Table of calculated densities: crystals that contain antimony

The values in this table come from MACE-MPA-0 calculations in MACE and cover the densities of 9 crystals that contain antimony. We take the mean atomic mass from the formula, not from the calculations.

| crystal | mean atomic mass (u) | density (g/cm³) |
|---|---|---|
| Ga4Sb3As (Amm2) | 89.9 | 5.267 |
| La2CuRuSb4 (P-4m2) | 116.2 | 7.598 |
| Al2Ga3Sb5 (R3m) | 87.2 | 4.851 |
| Sc2Nb2AlGa3Sb4 (Cm) | 83.2 | 6.902 |
| BaSrBi3Sb3 (P-4m2) | 152.1 | 7.847 |
| Al3InSb4 (P-43m) | 85.4 | 4.525 |
| Al4Ga2Sb3As3 (Cm) | 69.8 | 4.385 |
| CoSb2 (P2_1/c) | 100.8 | 8.159 |
| Bi3Sb (Cm) | 187.2 | 8.654 |

In general, the mean atomic mass rises with the density, although not in every case. Counter to this tendency, the mean atomic mass of Sc2Nb2AlGa3Sb4 (83.2 u) is lower than that of Al2Ga3Sb5 (87.2 u), even though the density of Sc2Nb2AlGa3Sb4 is higher (6.902 g/cm³ vs 4.851 g/cm³). Al2Ga3Sb5 is less dense than Sc2Nb2AlGa3Sb4 even though its atoms are heavier on average. They occupy more space (29.849 Å³ per atom against 20.029 Å³), and that explains the result. Averaged over the 4 crystals that contain aluminium, the density is 5.166 g/cm³, compared with 7.505 g/cm³ for the rest. Of all entries, Bi3Sb reaches the highest density (8.654 g/cm³), while Al4Ga2Sb3As3 shows the lowest (4.385 g/cm³).